VASP calculations with LDA supplied the volume per atom and density of the 18 crystals of space group Pm-3m tabulated below. The mean atomic mass is not a calculated result. It follows from the chemical formula.

```
crystal,volume per atom (Å³),mean atomic mass (u),density (g/cm³)
La3AlBi,41.9,131,5.2
La3AlSb,40.1,113,4.7
Br,26.6,80,5.0
Cl,20.7,35,2.8
Li3SeCl,20.4,27,2.2
Na3SbH,19.9,38,3.2
Al,19.3,27,2.3
Au,19.1,197,17.2
Ni,11.5,59,8.5
Mn,11.1,55,8.2
Hf3TaN4,10.9,97,14.7
TiO,10.7,32,5.0
Mn3SnH,10.6,57,8.9
LaB6,9.8,29,4.9
CaB6,9.8,15,2.5
CuO4,9.1,26,4.7
AlH4,7.5,6,1.4
B,6.5,11,2.8
```

In this set the volume per atom is largest for La3AlBi (41.9 Å³) and smallest for B (6.5 Å³). In most cases, a crystal whose mean atomic mass is higher also has a larger volume per atom. Mn3SnH runs against this tendency: its mean atomic mass of 57 u is higher than that of Li3SeCl (27 u), yet its volume per atom, 10.6 Å³, is smaller than the 20.4 Å³ of Li3SeCl. A mean volume per atom of 30.6 Å³ holds for the 3 crystals that contain lanthanum. For the remaining crystals it is 14.2 Å³.

LDA usually gives volumes slightly smaller than measured, and so densities slightly too high.